Results for crystals of space group P-4m2: effective hole mass and volume per atom

The table lists the effective hole mass and volume per atom of 10 crystals of space group P-4m2, calculated with PBE in GPAW. PBE usually gives volumes slightly larger than measured, and hence densities slightly too low. Some of these crystals exist only on paper, and calculations of this kind do not reveal which of them can be made.

| crystal | hole mass (mₑ) | volume per atom (Å³) |
|---|---|---|
| InBN2 | 0.28 | 10.15 |
| ZrHfSi4Sn2O16 | 2.40 | 11.12 |
| GaAlN2 | 0.48 | 11.42 |
| YTaO4 | 1.40 | 11.62 |
| LaTaO4 | 3.16 | 12.80 |
| GaBP2 | 0.24 | 16.14 |
| Si5Ge6Sn | 0.10 | 23.23 |
| GaInP2 | 0.14 | 23.71 |
| MgZn2HgTe4 | 0.17 | 32.32 |
| Cs2Ge2Br3Cl3 | 0.10 | 33.06 |

Of the crystals in the table, Cs2Ge2Br3Cl3 has the largest volume per atom, 33.06 Å³, and InBN2 the smallest volume per atom, 10.15 Å³. As a tendency, the effective hole mass is smaller in those crystals whose volume per atom is larger. Compare LaTaO4 and InBN2: the first has the larger volume per atom, 12.80 Å³ against 10.15 Å³, but its effective hole mass is larger, 3.16 mₑ against 0.28 mₑ. The comparison of MgZn2HgTe4 with Si5Ge6Sn gives one more exception. The volume per atom is larger for MgZn2HgTe4 (32.32 Å³) than for Si5Ge6Sn (23.23 Å³), whereas MgZn2HgTe4's effective hole mass of 0.17 mₑ is larger than the 0.10 mₑ found for Si5Ge6Sn. Averaged over the 3 crystals that contain oxygen, the volume per atom is 11.85 Å³. Over the remaining crystals it is 21.43 Å³.